## The formation energy and refractive index of crystals that contain thallium, as calculated

The following table holds calculated values of the formation energy and refractive index for 7 crystals that contain thallium. The calculations were done with r2SCAN in the unnamed code.

```
crystal    structure  formation energy (eV/atom)  long-wavelength refractive index
Al2TlAgF8     I4/mmm                      -3.080                               1.6
Tl2TeS4         I4/m                      -0.130                               3.0
CsK3Tl4O4         P1                      -1.084                               2.1
ScTlS2      P6_3/mmc                      -1.623                               2.8
Tl2SiF6        Fm-3m                      -2.871                               1.6
Cs3KTl4O4         P1                      -1.082                               2.1
InTlTeS4         I-4                      -0.325                               2.8
```

The formation energy ranges from -3.080 eV/atom for Al2TlAgF8 to -0.130 eV/atom for Tl2TeS4. Where the refractive index is higher, the formation energy is mostly higher too. An exception is seen with ScTlS2 and Cs3KTl4O4: ScTlS2 has the higher refractive index (2.8 against 2.1), yet its formation energy (-1.623 eV/atom) is lower than that of Cs3KTl4O4 (-1.082 eV/atom).